We calculated the volume per atom, band gap and density of 12 crystals that contain magnesium with LDA, using Quantum ESPRESSO, and list them in the following table. Unlike the calculated columns, the mean atomic mass comes from the formula. Calculations of this kind do not show whether all of these crystals can be made. Some of them exist only on paper.

| crystal | volume per atom (Å³) | band gap (eV) | density (g/cm³) | mean atomic mass (u) |
|---|---|---|---|---|
| MgC2 (C2/m) | 11.45 | 2.047 | 2.336 | 16.11 |
| MgScB4 (Pmmm) | 9.38 | 0.000 | 3.319 | 18.75 |
| MgSiO3 (Pbcn) | 10.46 | 4.794 | 3.189 | 20.08 |
| MgCl2 (R-3m) | 20.92 | 5.365 | 2.519 | 31.74 |
| Mg2CdO3 (P-3m1) | 10.21 | 2.206 | 5.665 | 34.84 |
| CaMg2SbN (P4/mmm) | 17.65 | 0.000 | 4.223 | 44.89 |
| MgZn3CdS5 (R3m) | 20.21 | 1.592 | 4.053 | 49.32 |
| Mg4AsBr5 (P-62m) | 27.47 | 1.744 | 3.455 | 57.17 |
| SrMg2As2 (P-3m1) | 23.75 | 1.179 | 4.000 | 57.21 |
| MgCd (P4/mmm) | 19.67 | 0.000 | 5.772 | 68.36 |
| Mg4Te3Se (P3m1) | 30.46 | 1.919 | 3.809 | 69.87 |
| Ba2Mg4SbAs3 (Cm) | 26.89 | 0.773 | 4.437 | 71.84 |

Crystals with a larger volume per atom tend to have a higher mean atomic mass as well. Exceptions exist. One is MgC2, whose volume per atom of 11.45 Å³ is larger than the 10.21 Å³ of Mg2CdO3, while its mean atomic mass of 16.11 u is lower than the 34.84 u of Mg2CdO3. The comparison of MgCl2 with CaMg2SbN also runs against the tendency. MgCl2 has a larger volume per atom, 20.92 Å³ compared with 17.65 Å³, while its mean atomic mass, 31.74 u, is lower than that of CaMg2SbN, 44.89 u. The 3 crystals that contain arsenic have a mean volume per atom of 26.04 Å³, the others one of 16.71 Å³.